# Crystals that contain cadmium: density, effective electron mass and volume per atom

Using Quantum ESPRESSO 7.5 with PBEsol, we calculated the density, effective electron mass and volume per atom of 11 crystals that contain cadmium. The table summarises these values.

```
crystal	density (g/cm³)	electron mass (mₑ)	volume per atom (Å³)
K4CdSb2 (R-3m)	2.83	0.223	42.99
Cd4Te3Se (P-43m)	5.78	0.046	32.75
Cd4HgS5 (R3m)	5.39	0.071	24.95
Li2CdSnS4 (Pmn2_1)	3.48	0.254	22.25
BeCd2SeS2 (Imm2)	4.80	0.161	21.72
MgZnCdO3 (P1)	5.25	0.191	13.17
MgZn3Cd2O6 (P1)	5.69	0.122	13.15
CdCN2 (R-3m)	4.83	0.696	13.10
Mg2ZnCdO4 (Pm)	4.69	0.242	12.85
MgZn2CdO4 (Pm)	5.36	0.145	12.83
Mg4CdO5 (I4/mmm)	4.65	0.325	10.34
```

Crystals with a higher density mostly have a smaller effective electron mass, although this is a tendency rather than a strict rule. Not every pair follows this. Although CdCN2 has a higher density than K4CdSb2 (4.83 g/cm³ against 2.83 g/cm³), its effective electron mass is larger (0.696 mₑ against 0.223 mₑ). The density of BeCd2SeS2 (4.80 g/cm³) is close to that of CdCN2 (4.83 g/cm³). Their effective electron mass, however, is quite different, 0.161 mₑ for BeCd2SeS2 and 0.696 mₑ for CdCN2. Among these crystals, Cd4Te3Se has the highest density, at 5.78 g/cm³, and K4CdSb2 the lowest density, at 2.83 g/cm³.